For 14 films with (100) faces, we calculated the mean nearest-neighbour distance and surface energy with EAM, using LAMMPS 22 Jul 2025. The results are collected in the table below.

```
crystal        crystal structure    film  mean nearest-neighbour distance (Å)  surface energy (J/m²)
Au3Pd(100)                  C2/m   4.7 Å                               2.7205                   1.03
TiAu4(100)                  I4/m   6.5 Å                               2.7472                   1.18
AlCu(100)                   C2/m   3.9 Å                               2.4805                   1.20
TiAg(100)                 P4/nmm  10.2 Å                               2.8515                   1.30
Al2Cu(100)                  C2/m   4.0 Å                               2.6340                   1.41
FeNi3(100)                  Pmmn   4.0 Å                               2.4221                   1.57
FeNi(100)                 P4/nmm   5.0 Å                               2.4110                   1.98
Fe3Ni2Pt(100)               Cmmm   5.5 Å                               2.4857                   2.10
Ta8Pt(100)                I4/mmm   4.8 Å                               2.7647                   2.44
W2Mo3(100)                  C2/m  12.9 Å                               2.6959                   2.54
TaWMo(100)                  Fmm2   6.3 Å                               2.7300                   2.62
TaW(100)                    Cmmm  12.8 Å                               2.7628                   2.65
FeCoPt(100)                 Imm2   5.3 Å                               2.4829                   2.66
TaW5(100)                   P2/m   5.5 Å                               2.6670                   3.17
```

The mean nearest-neighbour distance ranges from 2.4110 Å for FeNi(100) to 2.8515 Å for TiAg(100). Sorting the crystals by mean nearest-neighbour distance does not bring any clear order into their surface energies. A similar mean nearest-neighbour distance does not imply a similar surface energy, as Au3Pd(100) and TaWMo(100) show: 2.7205 Å and 2.7300 Å in mean nearest-neighbour distance, but 1.03 J/m² and 2.62 J/m² in surface energy.